## Computed volume per atom and Grüneisen parameter for a set of crystals with the half-Heusler structure

Using VASP with PBEsol, we calculated the volume per atom and Grüneisen parameter of 13 crystals with the half-Heusler structure. The table summarizes the values.

```
crystal,volume per atom (Å³),Grüneisen parameter at 300 K
NbRuSi,16.7,1.65
MgNiAs,15.6,1.91
CdAgSb,23.4,2.12
InNiBi,21.3,2.11
TaRuSb,19.1,1.62
YPdBi,24.2,1.75
AlCuAg,16.5,1.82
MgAgAs,19.8,2.08
AlCuRu,14.7,1.79
LiMgP,17.7,1.19
LiInGe,20.7,1.31
LiGaSi,16.6,1.22
ZrNiGe,16.4,1.53
```

At the upper end of the volume per atom values is YPdBi, with 24.2 Å³. At the lower end is AlCuRu, with 14.7 Å³. Knowing the volume per atom of a crystal in this table says little about its Grüneisen parameter.